**Crystals of space group P3m1 and their mean nearest-neighbour distance and density**

We consider 16 crystals of space group P3m1. Their mean nearest-neighbour distance and density were calculated with VASP at the PBE+D3(BJ) level and are listed below.

\begin{tabular}{lrr}
\hline
crystal & mean nearest-neighbour distance (Å) & density (g/cm³) \\
\hline
In2As3P4N3 & 2.2146 & 3.105 \\
KGaSeS & 2.7178 & 3.204 \\
Zr3TiSe4S4 & 2.5646 & 4.774 \\
Nb3MoSeS7 & 2.4585 & 5.037 \\
Ga2SbAs & 2.5151 & 5.401 \\
TiPtMo2S8 & 2.4070 & 5.407 \\
CdI2 & 3.0007 & 5.724 \\
Pb2I3Br & 3.1780 & 6.016 \\
PtSn2Se2S4 & 2.5573 & 6.100 \\
ZrHf3Se5S3 & 2.6057 & 6.661 \\
VMoTe3S & 2.5916 & 7.043 \\
HfTaSe2S2 & 2.5489 & 7.543 \\
Pd3TeSe5 & 2.5565 & 7.767 \\
Au8TeSe4S3 & 2.4755 & 9.160 \\
HfPt2Te5Se & 2.7108 & 9.352 \\
WAsBr & 2.5954 & 9.644 \\
\hline
\end{tabular}

The mean nearest-neighbour distance is largest for Pb2I3Br, at 3.1780 Å, and smallest for In2As3P4N3, at 2.2146 Å. Knowing the mean nearest-neighbour distance of a crystal in this table does not allow a reliable estimate of its density. Although the mean nearest-neighbour distance is almost equal for Zr3TiSe4S4 (2.5646 Å) and HfTaSe2S2 (2.5489 Å), the density differs markedly, at 4.774 g/cm³ against 7.543 g/cm³.